Calculated values of Poisson's ratio and density are given below for 14 crystals of space group P2/c. All calculations used PET-OMAD-S and were run in UPET.

| crystal | Poisson's ratio | density (g/cm³) |
|---|---|---|
| TaNbSb4 | 0.23 | 9.502 |
| TaInO4 | 0.33 | 8.237 |
| ZnWO4 | 0.35 | 7.922 |
| YTaO4 | 0.29 | 7.636 |
| YTaSe4 | 0.34 | 6.704 |
| NbInO4 | 0.34 | 6.230 |
| NbGaO4 | 0.33 | 5.914 |
| YTaS4 | 0.33 | 5.233 |
| SiGeSn2 | 0.33 | 5.079 |
| NbAlO4 | 0.32 | 5.072 |
| CsKPtC2 | 0.30 | 5.061 |
| ScNbO4 | 0.34 | 4.853 |
| MgWS4 | 0.37 | 4.645 |
| SrCaSi4 | 0.24 | 3.162 |

The Poisson's ratio ranges from 0.23 for TaNbSb4 to 0.37 for MgWS4. No clear trend links density with Poisson's ratio across these crystals.